Listed below are 15 crystals that contain zirconium with their density, volume per atom and maximum zone-centre phonon frequency without LO shift, as obtained from SevenNet-l3i5 calculations in SevenNet 0.13.0.

\begin{tabular}{lrrrr}
\hline
crystal & structure & density (g/cm³) & volume per atom (Å³) & max. phonon at Γ, no LO shift (cm⁻¹) \\
\hline
ZrHf2TiS8 & I-4 & 5.076 & 20.51 & 378.98 \\
Mg2ZrTiO6 & I4mm & 3.340 & 14.11 & 814.08 \\
Zr2Ta3NbN6 & P-6m2 & 11.144 & 11.20 & 706.72 \\
Zr2Nb2ReW & C2/m & 10.577 & 19.32 & 263.10 \\
Mg2ZrTiO6 & Fm-3m & 3.723 & 12.65 & 926.90 \\
Li4ZrS3O & Cmc2\_1 & 2.374 & 17.96 & 651.39 \\
CaZr2SnS6 & P4/mmm & 3.582 & 24.73 & 432.19 \\
ZrS2 & P4\_2/nmc & 4.026 & 21.36 & 357.66 \\
ZrHfZn2O6 & Fm-3m & 5.946 & 13.86 & 911.63 \\
BaCaZr2O6 & Amm2 & 5.090 & 14.87 & 741.56 \\
ZrSnO3 & P4mm & 5.685 & 15.07 & 575.06 \\
ZrPt3Si4 & Pm & 9.998 & 16.38 & 376.10 \\
ZrHfTi2N4 & Pmmm & 7.990 & 10.95 & 572.86 \\
ZrHf3Se8 & I-42m & 7.253 & 24.01 & 219.99 \\
Zr2HfPb3O9 & P4/mmm & 8.466 & 14.73 & 718.41 \\
\hline
\end{tabular}

ZrHfTi2N4 has the smallest volume per atom in the table, at 10.95 Å³. The largest volume per atom, 24.73 Å³, is found for CaZr2SnS6. Where the volume per atom is larger, the maximum zone-centre phonon frequency without LO shift is mostly lower. Against the trend, BaCaZr2O6, although its volume per atom (14.87 Å³) is larger than that of ZrHfTi2N4 (10.95 Å³), has a maximum zone-centre phonon frequency without LO shift of 741.56 cm⁻¹, which is higher than the 572.86 cm⁻¹ of ZrHfTi2N4. Not all of the crystals listed are necessarily obtainable, and calculations of this kind cannot decide this. Some exist only on paper.